Computed density of states near the Fermi level and work function of selected films with (11-20) faces

The following table gives calculated density of states near the Fermi level and work function for 10 films with (11-20) faces. The calculations used LDA and were carried out with GPAW 26.7.0. The geometries used here were obtained from an earlier relaxation with PBE.

```
crystal         crystal structure   film  DOS within 0.2 eV of the Fermi level (states/eV per atom)  work function (eV)
Ir(11-20)                     hcp  6.9 Å                                                        1.7                 5.3
ZnNiSe2(11-20)               R-3m  3.6 Å                                                        1.2                 5.2
CoAg(11-20)               WC type  4.1 Å                                                        1.2                 4.7
CoPdO2(11-20)                R-3m  4.3 Å                                                        1.0                 5.1
TiMoC(11-20)                 P3m1  6.0 Å                                                        0.9                 3.8
CuPt(11-20)                  R-3m  6.8 Å                                                        0.7                 5.0
MoC(11-20)                WC type  8.7 Å                                                        0.5                 4.6
PdTe(11-20)             NiAs type  6.3 Å                                                        0.5                 5.0
Na6SiTe(11-20)              P-6m2  8.0 Å                                                        0.4                 3.1
SrAlGe(11-20)               P-6m2  6.5 Å                                                        0.4                 3.8
```

Ir(11-20) shows the largest work function in the set, 5.3 eV, while Na6SiTe(11-20) shows the smallest, 3.1 eV. The density of states near the Fermi level and the work function broadly increase together: where the density of states near the Fermi level is higher, the work function is usually larger. One case that departs from this is TiMoC(11-20), whose density of states near the Fermi level of 0.9 states/eV per atom exceeds the 0.5 states/eV per atom of PdTe(11-20), while its work function of 3.8 eV is smaller than the 5.0 eV of PdTe(11-20).